Crystals of three elements: density and volume per atom

The calculations cover 9 crystals of three elements. They were run with CHGNet 0.3.0 in the chgnet package. The table collects the resulting density and volume per atom. The mean atomic mass is not a calculated result. It follows directly from the formula.

```
crystal   structure  mean atomic mass (u)  density (g/cm³)  volume per atom (Å³)
Mg3ZnO4      P4/mmm                    25            4.292                   9.8
CoNi2Sn6     I4/mmm                    99            8.146                  20.1
Pb2SeS         R-3m                   131            7.618                  28.6
NbW2Mo         Cmm2                   139           13.917                  16.6
NbVO4       P-42_1m                    35            4.969                  11.6
Ga5As2P3         C2                    59            4.490                  21.9
V2WN3            P3                    55            9.070                  10.0
NaSi2N3      Cmc2_1                    20            3.100                  10.8
TiGe2O6          C2                    32            3.301                  16.2
```

The mean atomic mass and the volume per atom tend to go together. A higher mean atomic mass mostly comes with a larger volume per atom. NbW2Mo and Ga5As2P3 do not fit the tendency. NbW2Mo has a higher mean atomic mass (139 u, against 59 u for Ga5As2P3). Its volume per atom is smaller all the same (16.6 Å³, against 21.9 Å³). V2WN3 and TiGe2O6 give another counterexample. Here V2WN3 has a higher mean atomic mass than TiGe2O6, at 55 u versus 32 u. But the volume per atom of V2WN3 is smaller, at 10.0 Å³ versus 16.2 Å³. Among the crystals that contain oxygen, 3 in all, the mean volume per atom is 12.5 Å³. Among the remaining ones it is 18.0 Å³.